Elastic constant C13 and density calculated for crystals that contain aluminium

The 11 crystals that contain aluminium in the table below were treated with SevenNet-l3i5+D3(BJ) in SevenNet 0.13.0, and their calculated elastic constant C13 and density are listed.

```
crystal,C13 (GPa),density (g/cm³)
AlB5As6 (P-6m2),-10,3.9
Al2In3As3P2 (R3m),39,4.5
AlInP2 (I-42d),53,3.7
Al4GaAsP4 (I-4),74,3.0
AlIn3N4 (P3m1),90,6.2
YAlN2 (P-6m2),98,4.3
YSc2AlO6 (P-6m2),103,4.1
AlInCu2O4 (P-3m1),104,5.8
Zn3AlGaO6 (R3m),109,5.3
ScAlGa2O6 (R3),117,5.1
ScAlB2N4 (P-42m),168,3.5
```

Of the crystals considered, ScAlB2N4 has the highest elastic constant C13, at 168 GPa, whereas AlB5As6, at -10 GPa, has the lowest. The data show no consistent trend linking the density to the elastic constant C13. With elastic constants C13 of 103 GPa and 104 GPa, YSc2AlO6 and AlInCu2O4 are nearly matched, but the density of YSc2AlO6 is 4.1 g/cm³ and that of AlInCu2O4 is 5.8 g/cm³.